Values of net spin moment per atom and formation energy for crystals of space group P2/c

The following 11 crystals of space group P2/c are shown with net spin moment per atom and formation energy. The calculations used PBE and were run in VASP 6.6.1.

```
crystal,net moment per atom (μB),formation energy (eV/atom)
ScCr2Si2,0.0,-0.40
ScCr2Ge2,0.0,-0.25
HfCr2Ge2,0.0,-0.21
Ni3Cu3Ir2,0.2,0.07
NiWO4,0.3,-1.68
VWO4,0.5,-2.11
CoNiCu2,0.5,0.05
MnMoN,0.7,-0.24
MnMoO4,0.8,-1.88
Mn2SO4,1.4,-0.86
Fe3NiPt,1.8,-0.06
```

The table can be split by whether the crystals contain chromium. The 3 that do have a mean net spin moment per atom of 0.0 μB. The others have a mean of 0.8 μB. Sorting these crystals by formation energy gives no clear order in net spin moment per atom.